## Elastic constant C11 and elastic constant C13 for a set of crystals that contain nickel

The table below lists the elastic constant C11 and elastic constant C13 of 9 crystals that contain nickel, as calculated with MACE-MPA-0 in MACE. It should be noted that the mean atomic mass is taken from the formula rather than from the calculations.

| crystal | mean atomic mass (u) | C11 (GPa) | C13 (GPa) |
|---|---|---|---|
| LiGaNiCl6 (P-31c) | 39 | 65.6 | 29.04 |
| InNi4Ag (P-6m2) | 76 | 132.8 | 52.17 |
| AlNiAu (I-4m2) | 94 | 145.6 | 95.14 |
| NiP4C3 (I-42m) | 27 | 160.8 | 101.66 |
| Co2NiSi2 (P3m1) | 47 | 311.8 | 102.23 |
| Ni3IrSi8 (P4/mmm) | 49 | 226.4 | 147.05 |
| Fe2CoNi (I4/mmm) | 57 | 187.7 | 148.15 |
| Fe3Ni3Pt2 (P4mm) | 92 | 255.0 | 159.52 |
| CoNi6Cu (P4/mmm) | 59 | 276.6 | 159.84 |

A higher elastic constant C13 tends to go with a higher elastic constant C11 in this table. An exception is found in Fe2CoNi and Co2NiSi2: Fe2CoNi has the higher elastic constant C13 of the two (148.15 GPa against 102.23 GPa), yet its elastic constant C11 is lower than that of Co2NiSi2 (187.7 GPa against 311.8 GPa). Although the elastic constant C13 of NiP4C3 (101.66 GPa) is close to that of Co2NiSi2 (102.23 GPa), their elastic constant C11 differs clearly: 160.8 GPa against 311.8 GPa. The highest elastic constant C13 in the table is found for CoNi6Cu (159.84 GPa), the lowest for LiGaNiCl6 (29.04 GPa).